On the density and volume per atom of crystals of three elements

This section turns to 10 crystals of three elements, whose density and volume per atom were computed with SevenNet-0 as implemented in SevenNet 0.13.0 and are listed in the table that follows. Unlike the other columns, the mean atomic mass is not calculated but simply follows from the formula of each crystal.

| crystal | structure | density (g/cm³) | mean atomic mass (u) | volume per atom (Å³) |
|---|---|---|---|---|
| LiCuO2 | C2/m | 4.361 | 26 | 9.76 |
| Al7GaN8 | Pmm2 | 3.570 | 23 | 10.78 |
| NbPO4 | Cmcm | 4.494 | 31 | 11.57 |
| LiRuN | P6_3mc | 5.298 | 41 | 12.75 |
| NaNiF3 | cubic perovskite | 3.606 | 28 | 12.77 |
| TaW3C2 | P6_3/mmc | 16.309 | 126 | 12.84 |
| NbV5Ni2 | P-4m2 | 7.140 | 58 | 13.52 |
| ScRhGe | P-62m | 7.279 | 73 | 16.77 |
| GaSbN2 | P3m1 | 5.330 | 55 | 17.10 |
| LaGaSe3 | R3c | 4.706 | 89 | 31.44 |

Of all the crystals listed, LaGaSe3 shows the largest volume per atom (31.44 Å³), while the smallest volume per atom belongs to LiCuO2 (9.76 Å³). On the whole, crystals with a higher mean atomic mass also tend to have a larger volume per atom, although the tendency is not without exceptions. The comparison between TaW3C2 and GaSbN2 does not fit this picture. The mean atomic mass of TaW3C2 is 126 u, higher than the 55 u of GaSbN2, but the volume per atom of TaW3C2 is smaller, at 12.84 Å³ compared with 17.10 Å³.